This table gives the ionisation energy and minimum direct gap of 7 films with (001) faces. The figures were calculated, using PBEsol within Quantum ESPRESSO.

```
crystal          crystal structure                     film  ionisation energy (eV)  minimum direct gap (eV)
ScInN2(001)               I4_1/amd                    9.1 Å                   3.864                      0.8
Sr2NF(001)                       –   13 Å, F at the surface                   2.563                      1.0
Cs2AgAuCl4(001)                  –  11 Å, Au at the surface                   5.259                      1.5
MgS(001)                         –  10 Å, Mg at the surface                   5.588                      3.3
Li2CO3(001)                   C2/c                    5.6 Å                   6.037                      5.1
NaClO3(001)                 P2_1/m                    6.2 Å                   6.745                      5.4
NaF(001)                 rock salt                   13.9 Å                   6.817                      5.7
```

As a general trend, a crystal with a higher ionisation energy tends to have a larger minimum direct gap too. One case running against this is ScInN2(001), whose ionisation energy (3.864 eV) exceeds that of Sr2NF(001) (2.563 eV) while its minimum direct gap (0.8 eV) is smaller than that of Sr2NF(001) (1.0 eV). Of the crystals listed, NaF(001) has the largest minimum direct gap (5.7 eV) and ScInN2(001) the smallest (0.8 eV).